This entry gives the calculated maximum shift of a host atom and defect formation energy for 7 point defects in crystals that contain gold, obtained with MACE-MPA-0 in MACE 0.3.16.

```
crystal    crystal structure                                       defect  max. shift of a host atom (Å)  defect formation energy (eV)
SrAu2O4               I4_1/a            Au interstitial, cell of 29 atoms                            0.8                         3.394
YAuSn           half-Heusler          Sn-on-Au antisite, cell of 24 atoms                            0.2                         2.287
Sr2Au2AsP              P-6m2          Au-on-As antisite, cell of 24 atoms                            0.2                         1.430
MgAu               CsCl type             N interstitial, cell of 33 atoms                            0.5                         1.155
CuAu5Sn6                C2/m  Sn vacancy (next to 6 Au), cell of 35 atoms                            0.1                         1.067
Ga2InAu2            P6_3/mmc          Au-on-In antisite, cell of 30 atoms                            0.1                         0.550
Au3Pd             Cu3Au type          Au-on-Pd antisite, cell of 32 atoms                            0.0                        -0.041
```

Of all entries, the Au interstitial in SrAu2O4 has the largest maximum shift of a host atom (0.8 Å) and the Au-on-Pd antisite in Au3Pd the smallest maximum shift of a host atom (0.0 Å). A larger maximum shift of a host atom generally goes along with a higher defect formation energy in this table, although the trend is not strict. Compared with the Sn-on-Au antisite in YAuSn, the N interstitial in MgAu has a larger maximum shift of a host atom (0.5 Å against 0.2 Å) and still a defect formation energy that is lower (1.155 eV against 2.287 eV).